For 6 crystals of space group Pnma that contain iodine, we calculated the lattice parameter a and density with PET-OMAD-S, using UPET 0.3.1. The results are collected in the table. Unlike the other columns, the mean atomic mass comes straight from the formula and not from the calculations.

| crystal | mean atomic mass (u) | a (Å) | density (g/cm³) |
|---|---|---|---|
| BiSeI | 138.28 | 8.56 | 7.179 |
| BaI2 | 130.38 | 8.75 | 5.341 |
| CsI3 | 128.40 | 10.76 | 4.614 |
| CsCaI3 | 110.74 | 10.46 | 4.360 |
| RbCaI3 | 101.25 | 10.32 | 4.183 |
| NaCaI3 | 88.75 | 10.77 | 3.876 |

On the whole, the lattice parameter a falls as the density rises: where the density is higher, the lattice parameter a is mostly smaller. Not every pair fits. Take CsI3 (density 4.614 g/cm³, lattice parameter a 10.76 Å) and RbCaI3 (density 4.183 g/cm³, lattice parameter a 10.32 Å): CsI3 has the higher density, yet its lattice parameter a is larger. The 3 crystals that contain calcium have a mean lattice parameter a of 10.52 Å, the others one of 9.36 Å. The lattice parameter a ranges from 8.56 Å for BiSeI to 10.77 Å for NaCaI3.